**Single layers that contain sulfur and their work function and density of states near the Fermi level**

The work function and density of states near the Fermi level shown here for 17 single layers that contain sulfur were obtained by calculation, with LDA as the method and VASP as the program. For the structures themselves we relied on a previous relaxation with PBE+D3(BJ).

| crystal | work function (eV) | DOS within 0.2 eV of the Fermi level (states/eV per atom) |
|---|---|---|
| TiSnS4 | 6.5 | 0.2 |
| NbS2 | 6.3 | 0.8 |
| TaMoS4 | 6.2 | 0.5 |
| NbWSn2S8 | 6.2 | 0.4 |
| Ta2WS6 | 6.1 | 0.5 |
| NbWS4 | 6.1 | 0.5 |
| NbWMoS6 | 6.1 | 0.4 |
| NbSnS4 | 5.9 | 0.5 |
| TiVS4 | 5.8 | 0.6 |
| TaSnS4 | 5.8 | 0.4 |
| HfTeS | 5.2 | 0.2 |
| Zr4Te6SeS | 5.1 | 0.3 |
| Ti4Te6SeS | 5.1 | 0.5 |
| Hf4Te6SeS | 5.0 | 0.2 |
| ReMoS4 | 4.7 | 0.5 |
| ReWS4 | 4.6 | 0.5 |
| ReWMo2S8 | 4.3 | 0.5 |

The work function and the density of states near the Fermi level do not appear to be connected in any evident way here. Of all the crystals listed, TiSnS4 has the largest work function (6.5 eV) and ReWMo2S8 the smallest (4.3 eV). If we separate out the 3 crystals that contain rhenium, their mean work function is 4.5 eV, against 5.8 eV for the rest.